**Mean nearest-neighbour distance and density across crystals of four elements**

What follows are the calculated mean nearest-neighbour distance and density of 9 crystals of four elements. The method was N12-SX, and the program was VASP. No calculation was needed for the mean atomic mass. The chemical formula fixes it.

```
crystal,structure,mean nearest-neighbour distance (Å),mean atomic mass (u),density (g/cm³)
Ca2MgPN,P4/mmm,2.39,29.89,2.71
Ca2MgAsN,P4/mmm,2.42,38.68,3.40
Ca2MgSbN,P4/mmm,2.48,48.05,3.91
Al3AgAs2Se2,P-4m2,2.46,62.08,4.34
KLiMgTe2,I-4m2,3.00,65.11,3.54
KLiZnTe2,I-4m2,2.92,73.32,4.28
KLiCdTe2,I-4m2,3.04,82.73,4.41
In3AgAs2Se2,P-4m2,2.64,95.01,5.57
KLiHgTe2,I-4m2,3.05,100.37,5.37
```

In most cases, the crystals with the higher density also show the higher mean atomic mass. Ca2MgSbN and KLiMgTe2 go against this tendency. Ca2MgSbN has the higher density, 3.91 g/cm³ against 3.54 g/cm³. Yet its mean atomic mass is lower, 48.05 u against 65.11 u. The atoms of KLiMgTe2 are heavier than those of Ca2MgSbN, yet KLiMgTe2 is the less dense of the two. The reason is space. Each atom in KLiMgTe2 takes up 30.514 Å³, against 20.407 Å³ in Ca2MgSbN. Density is mean atomic mass divided by volume per atom, so the extra room outweighs the extra mass. Moving one element down its group yields the series Ca2MgPN 2.71 g/cm³, Ca2MgAsN 3.40 g/cm³, Ca2MgSbN 3.91 g/cm³. The density goes up every time.

Whether all of these crystals can be made is a question these calculations leave open. Some exist only on paper.